Minimum direct gap and electron affinity for a set of films that contain sulfur

Here you find 6 films that contain sulfur with their minimum direct gap and electron affinity, all calculated with rev-vdW-DF2 using CP2K. For the structures themselves I relied on a prior relaxation with PBE.

| crystal | crystal structure | film | minimum direct gap (eV) | electron affinity (eV) |
|---|---|---|---|---|
| ZnHgS2(11-20) | P3m1 | 4.0 Å | 2.111 | 4.142 |
| AgGaS2(110) | I-42d | 8.2 Å | 1.589 | 4.620 |
| Ge3TeSeS(010) | Cm | 6.0 Å | 0.872 | 4.540 |
| Na3AsS4(001) | P-42_1c | 7.2 Å | 2.082 | 4.321 |
| TaAgS3(110) | Cmcm | 9.9 Å | 0.526 | 5.456 |
| ScInS3(10-10) | P6_3/mmc | 3.6 Å | 0.657 | 5.766 |

The largest electron affinity in the table belongs to ScInS3(10-10) (5.766 eV), the smallest to ZnHgS2(11-20) (4.142 eV). In most cases, the crystals whose minimum direct gap is larger are those whose electron affinity is smaller. There are exceptions, such as AgGaS2(110) and Ge3TeSeS(010): AgGaS2(110) has the larger minimum direct gap (1.589 eV against 0.872 eV), yet its electron affinity is larger (4.620 eV against 4.540 eV).